The table below lists the Fermi velocity, formation energy and volume per atom of 6 crystals that contain silicon, calculated with PBEsol in GPAW.

| crystal | structure | mean Fermi velocity (×10⁵ m/s) | formation energy (eV/atom) | volume per atom (Å³) |
|---|---|---|---|---|
| Hf2SiO | R-3m | 3.69 | -1.311 | 15.0 |
| HfWSiC | R3m | 3.87 | -0.359 | 14.0 |
| Cr3Si | Fm-3m | 2.94 | -0.191 | 11.3 |
| HfTaSiC | R3m | 4.46 | -0.593 | 14.5 |
| NiPdSiGe | Pmm2 | 6.50 | -0.404 | 13.5 |
| NbSi2B | R3m | 5.33 | 0.033 | 13.6 |

For most pairs of crystals, the one with the larger volume per atom has the lower formation energy. The comparison of HfWSiC with NiPdSiGe departs from the trend: the volume per atom is 14.0 Å³ for HfWSiC and 13.5 Å³ for NiPdSiGe, but the formation energy is -0.359 eV/atom and -0.404 eV/atom, so HfWSiC has the higher value. The formation energy ranges from -1.311 eV/atom for Hf2SiO to 0.033 eV/atom for NbSi2B.

The calculations say nothing about whether these crystals can all be made. Some of them exist only on paper.